Values for density, formation energy, Fermi velocity and mean nearest-neighbour distance of 10 crystals that contain germanium come from LAK calculations run in VASP.

```
crystal           density (g/cm³)  formation energy (eV/atom)  mean Fermi velocity (×10⁵ m/s)  mean nearest-neighbour distance (Å)
HfSiGe2 (P-4m2)             5.590                        0.40                           2.584                                2.525
CoRuSiGe (P4mm)             8.240                       −0.01                           2.925                                2.385
CoNiSiGe (Pmm2)             7.437                       −0.02                           3.094                                2.372
CoPtSiGe (P4mm)            10.609                       −0.08                           3.332                                2.381
CoPdSiGe (P4mm)             8.010                        0.01                           3.554                                2.397
ZrHfGe2 (P4/mmm)            8.306                       −0.62                           4.643                                2.746
NiRuSiGe (P4mm)             8.404                       −0.17                           5.042                                2.506
Hf2SiGe (Pmmm)             10.206                       −0.34                           5.583                                2.729
W2SiGe (Cmmm)              12.871                        0.50                           6.988                                2.562
GeSn (NiAs type)            6.086                        0.43                          10.785                                2.966
```

Where the mean nearest-neighbour distance is larger, the Fermi velocity is mostly higher as well. Compare HfSiGe2 and CoPtSiGe: the mean nearest-neighbour distance of HfSiGe2 is larger (2.525 Å against 2.381 Å), while its Fermi velocity is lower (2.584 ×10⁵ m/s against 3.332 ×10⁵ m/s). W2SiGe and ZrHfGe2 go against the trend too. The mean nearest-neighbour distance is larger for ZrHfGe2 (2.746 Å against 2.562 Å), but the Fermi velocity of ZrHfGe2 is lower (4.643 ×10⁵ m/s against 6.988 ×10⁵ m/s).

These results say nothing about whether each crystal can be synthesised, and a few of them exist only on paper.